# Work function and density of states near the Fermi level of films with (110) faces

We calculated the work function and density of states near the Fermi level of 9 films with (110) faces. The method was LDA, and the runs were done in Quantum ESPRESSO. The geometries were fixed in advance. They had been relaxed with PBEsol.

| crystal | crystal structure | film | work function (eV) | DOS within 0.2 eV of the Fermi level (states/eV per atom) |
|---|---|---|---|---|
| TiMoN(110) | I4_1md | 4.4 Å | 3.95 | 1.03 |
| Al2CoRu(110) | Heusler | 8.2 Å | 5.03 | 0.91 |
| TiRu2W(110) | P4/mmm | 12.5 Å | 4.83 | 0.85 |
| CuTe(110) | rock salt | 7.6 Å | 5.03 | 0.62 |
| Al2NiRu(110) | P4/mmm | 8.4 Å | 5.08 | 0.54 |
| Al2CuAg(110) | P4mm | 7.9 Å | 4.59 | 0.39 |
| NiPt2IrSi4(110) | – | 9 Å, Ir at the surface | 5.25 | 0.34 |
| Cu(110) | fcc | 11.3 Å | 4.74 | 0.29 |
| Ti2CN(110) | P4/mmm | 8.5 Å | 3.93 | 0.25 |

In the table, TiMoN(110) has the highest density of states near the Fermi level. That value is 1.03 states/eV per atom. At the other end sits Ti2CN(110), with 0.25 states/eV per atom. Now compare the work function with the density of states near the Fermi level. In this table there is no clear relation between them. The work function of Al2CoRu(110) is 5.03 eV. That of Al2NiRu(110) is 5.08 eV, nearly the same. But their density of states near the Fermi level values, 0.91 states/eV per atom and 0.54 states/eV per atom, are clearly apart.